# Computed ionisation energy, surface energy and mean nearest-neighbour distance of selected films with (110) faces

7 films with (110) faces are listed below with their ionisation energy, surface energy and mean nearest-neighbour distance. All values were calculated with PBE+D3 in SIESTA.

| crystal | crystal structure | film | ionisation energy (eV) | surface energy (J/m²) | mean nearest-neighbour distance (Å) |
|---|---|---|---|---|---|
| CsKF2(110) | P4/mmm | 8.8 Å | 4.903 | 0.253 | 2.775 |
| CsF(110) | rock salt | 4.3 Å | 4.804 | 0.371 | 2.739 |
| InSb(110) | zinc blende | 11.7 Å | 4.392 | 0.541 | 2.856 |
| ZnSe(110) | zinc blende | 15.9 Å | 5.846 | 0.596 | 2.456 |
| CdS(110) | zinc blende | 10.3 Å | 5.835 | 0.624 | 2.517 |
| CdO(110) | zinc blende | 7.2 Å | 5.690 | 1.038 | 2.165 |
| AlN(110) | zinc blende | 9.3 Å | 5.723 | 2.759 | 1.859 |

Of all entries, AlN(110) shows the highest surface energy (2.759 J/m²) and CsKF2(110) the lowest surface energy (0.253 J/m²). A higher surface energy mostly goes with a smaller mean nearest-neighbour distance in this table. One case against the trend: for InSb(110) the surface energy is 0.541 J/m² and the mean nearest-neighbour distance is 2.856 Å, for CsKF2(110) the surface energy is 0.253 J/m² and the mean nearest-neighbour distance is 2.775 Å. The higher surface energy here comes with the larger mean nearest-neighbour distance.